# Computed maximum gap near the Fermi level and maximum atomic spin moment across point defects in crystals that contain boron

We report the maximum gap near the Fermi level and maximum atomic spin moment of 8 point defects in crystals that contain boron, calculated at the HSEsol level with VASP 6.6.1. All structures had previously been relaxed at the r2SCAN level.

| crystal | crystal structure | defect | max. gap near the Fermi level (eV) | max. spin moment of an atom (μB) |
|---|---|---|---|---|
| B4C | R-3m | B vacancy (next to 6 B), cell of 59 atoms | 0.5 | 0.117 |
| AlBAs2 | I2_12_12_1 | As vacancy (site 3 of 3), cell of 31 atoms | 0.8 | 0.156 |
| TlBS3 | P2_1/c | 12.5% Si | 1.1 | 0.191 |
| Li3BN2 | P4_2/mnm | Si-doped, cell of 24 atoms | 1.2 | 0.148 |
| AlBN2 | R3m | N vacancy (site 1 of 4), cell of 31 atoms | 2.2 | 0.112 |
| Sr3BPO3 | P6_3/mmc | 12.5% S | 2.3 | 0.011 |
| BN | zinc blende | B vacancy, cell of 53 atoms | 3.0 | 0.486 |
| RbMgBO3 | P6_3/mmc | Mg vacancy, cell of 35 atoms | 5.4 | 0.132 |

In this set, maximum atomic spin moment and maximum gap near the Fermi level appear unrelated.